**Calculated work function and energy above the bulk of sheets that contain tellurium**

Each row gives the work function and energy above the bulk of one of 7 sheets that contain tellurium, as calculated with r2SCAN+rVV10 in the unnamed plane-wave code.

```
crystal       form  work function (eV)  energy above the bulk (J/m²)
Si2Te     3 layers                 4.1                          0.34
MnGeTe3   2 layers                 5.1                          0.35
CrTe2     3 layers                 5.6                          0.51
Ge2Te3    4 layers                 5.1                          0.35
ReWTeS3   2 layers                 4.0                          0.39
Ti2Te2C   2 layers                 4.6                          0.37
Zr2TiTe6  2 layers                 5.0                          0.36
```

Energy above the bulk ranges from 0.34 J/m² for Si2Te to 0.51 J/m² for CrTe2. In this table, work function and energy above the bulk show no clear relation.